# Table of films with (111) faces with surface energy and mean nearest-neighbour distance

Here we collect surface energy and mean nearest-neighbour distance of 20 films with (111) faces, each value calculated with MEAM using LAMMPS.

| crystal | crystal structure | film | surface energy (J/m²) | mean nearest-neighbour distance (Å) |
|---|---|---|---|---|
| NiCu2(111) | fluorite | 6.3 Å | 1.010 | 2.33 |
| Ti2Ni(111) | antifluorite | 10.1 Å | 2.480 | 2.40 |
| Fe(111) | bcc | 7.3 Å | 2.565 | 2.41 |
| Ni(111) | fcc | 8.1 Å | 1.599 | 2.47 |
| Co(111) | fcc | 18.3 Å | 2.089 | 2.48 |
| V(111) | bcc | 12.0 Å | 2.717 | 2.51 |
| Cu3Pd(111) | Cu3Au type | 6.3 Å | 1.300 | 2.52 |
| Ni3Pt(111) | Cu3Au type | 6.2 Å | 1.613 | 2.53 |
| Cu(111) | fcc | 16.8 Å | 1.169 | 2.53 |
| Fe3Pd(111) | Cu3Au type | 4.2 Å | 1.969 | 2.54 |
| AlFe3(111) | Cu3Au type | 6.2 Å | 1.875 | 2.54 |
| Al2Pt(111) | antifluorite | 10.2 Å | 0.556 | 2.54 |
| W(111) | bcc | 12.9 Å | 4.005 | 2.65 |
| NiPt3(111) | Cu3Au type | 9.0 Å | 1.683 | 2.67 |
| VPt3(111) | Cu3Au type | 9.0 Å | 2.060 | 2.67 |
| Pd(111) | fcc | 17.9 Å | 1.434 | 2.74 |
| Pt(111) | fcc | 16.0 Å | 1.708 | 2.77 |
| Al(111) | fcc | 16.3 Å | 0.628 | 2.86 |
| Ti(111) | fcc | 9.5 Å | 2.050 | 2.92 |
| Zr(111) | fcc | 5.1 Å | 2.063 | 3.21 |

The mean nearest-neighbour distance does not follow the surface energy in any clear way here. A close match in surface energy (2.060 J/m² for VPt3(111), 2.063 J/m² for Zr(111)) goes with a clear difference in mean nearest-neighbour distance (2.67 Å against 3.21 Å). For the surface energy, W(111) leads the table with 4.005 J/m², and Al2Pt(111) comes last with 0.556 J/m². Mean surface energy: 1.020 J/m² for the 3 crystals that contain aluminium, 1.971 J/m² for all others.